Calculated shear modulus, Debye temperature and maximum zone-centre phonon frequency without LO shift of crystals of space group Pm

Using VASP with PBEsol, we calculated the shear modulus, Debye temperature and maximum zone-centre phonon frequency without LO shift of 9 crystals of space group Pm. The table summarizes the values. No calculation was needed for the mean atomic mass, since it follows from the formula.

```
crystal     mean atomic mass (u)  shear modulus (GPa)  elastic Debye temperature (K)  max. phonon at Γ, no LO shift (cm⁻¹)
Bi3Sb                        187                16.81                            139                                   118
Cd3HgTe3S                    119                13.43                            156                                   260
Zn4Te3Se                      90                24.46                            232                                   210
Al2Ga2Sb3P                    74                31.19                            289                                   400
Al3InAs4                      62                34.54                            327                                   359
Mg2ZnCdO4                     36                35.23                            393                                   583
Al3InP4                       40                40.44                            432                                   440
Al7GaP8                       32                44.90                            507                                   434
Al3InN4                       31                96.16                            677                                   770
```

The Debye temperature ranges from 139 K for Bi3Sb to 677 K for Al3InN4. In most cases, a higher Debye temperature goes together with a higher shear modulus. Comparing Cd3HgTe3S with Bi3Sb shows an exception. The Debye temperature of Cd3HgTe3S is higher (156 K against 139 K), while its shear modulus is lower (13.43 GPa against 16.81 GPa). Taking the 5 crystals that contain aluminium as one group, their mean Debye temperature is 446 K. The remaining crystals have a mean of 230 K.